Calculated electron affinity, minimum direct gap and ionisation energy of films with (11-20) faces

For 15 films with (11-20) faces, the table gives the electron affinity, minimum direct gap and ionisation energy as we calculate them with PBE0@PBE, using GPAW 26.7.0. A relaxation with PBE provides the crystal structures for these calculations.

\begin{tabular}{lrrrrr}
\hline
crystal & crystal structure & film & electron affinity (eV) & minimum direct gap (eV) & ionisation energy (eV) \\
\hline
LaLuO3(11-20) & P3m1 & 7.5 Å & 0.810 & 5.37 & 5.89 \\
NaHClF(11-20) & R3m & 10.2 Å & 1.501 & 6.92 & 8.42 \\
SrPbCl4(11-20) & R-3m & 7.5 Å & 2.131 & 5.55 & 7.65 \\
AlN(11-20) & wurtzite & 7.8 Å & 2.314 & 4.63 & 6.95 \\
YAl2InN4(11-20) & P3m1 & 8.5 Å & 2.499 & 3.05 & 5.54 \\
TaGaC2(11-20) & R3m & 6.9 Å & 2.940 & 2.14 & 4.98 \\
AlIn2AsP2(11-20) & P3m1 & 4.2 Å & 3.017 & 3.34 & 6.27 \\
Al3As2P(11-20) & P3m1 & 4.0 Å & 3.100 & 3.64 & 6.57 \\
Zn3TeSeS(11-20) & P3m1 & 6.1 Å & 3.106 & 3.52 & 6.62 \\
MgZnSe2(11-20) & P3m1 & 8.3 Å & 3.118 & 3.99 & 7.11 \\
Al2InSb3(11-20) & P3m1 & 9.0 Å & 3.434 & 2.36 & 5.44 \\
GaAlSb2(11-20) & P3m1 & 6.6 Å & 4.042 & 2.14 & 5.66 \\
AlGa2As2P(11-20) & P3m1 & 6.0 Å & 4.340 & 1.95 & 6.03 \\
Al2SbAs(11-20) & R3m & 6.3 Å & 4.502 & 1.32 & 5.74 \\
Li2NbBiO6(11-20) & R-3 & 5.3 Å & 5.179 & 3.24 & 8.38 \\
\hline
\end{tabular}

As a tendency, the table pairs a larger electron affinity with a smaller minimum direct gap. MgZnSe2(11-20) and YAl2InN4(11-20) go against this tendency: MgZnSe2(11-20) has the larger electron affinity (3.118 eV against 2.499 eV), yet its minimum direct gap is larger, 3.99 eV against 3.05 eV. Likewise, Li2NbBiO6(11-20) shows the larger electron affinity (5.179 eV, compared with 2.940 eV for TaGaC2(11-20)), while its minimum direct gap is larger: 3.24 eV against 2.14 eV for TaGaC2(11-20).